## Computed density of states near the Fermi level and volume per atom for crystals of space group P6_3/mmc

For 9 crystals of space group P6_3/mmc, the density of states near the Fermi level and volume per atom were calculated with PBE using SIESTA, and the results are collected below. The mean atomic mass is not a calculated result but follows from the chemical formula.

| crystal | mean atomic mass (u) | DOS within 0.2 eV of the Fermi level (states/eV per atom) | volume per atom (Å³) |
|---|---|---|---|
| Cd | 112.4 | 0.320 | 22.12 |
| CaGa2 | 59.8 | 0.134 | 21.64 |
| Ag3Au | 130.1 | 0.288 | 17.74 |
| InHgO2 | 86.9 | 0.337 | 16.81 |
| Al3Ir | 68.3 | 0.290 | 14.54 |
| TaC | 96.5 | 0.440 | 13.17 |
| NiAuO2 | 71.9 | 0.490 | 11.73 |
| MoN | 55.0 | 0.396 | 10.15 |
| CrMoN2 | 44.0 | 0.635 | 9.12 |

A higher density of states near the Fermi level mostly goes with a smaller volume per atom, though not in every case. Cd runs against this trend: its density of states near the Fermi level is higher than that of Ag3Au (0.320 states/eV per atom against 0.288 states/eV per atom), yet its volume per atom is larger (22.12 Å³ against 17.74 Å³). The largest volume per atom in the table belongs to Cd (22.12 Å³), the smallest volume per atom to CrMoN2 (9.12 Å³). As PBE usually gives slightly larger volumes than measured, the densities here are likely slightly too low.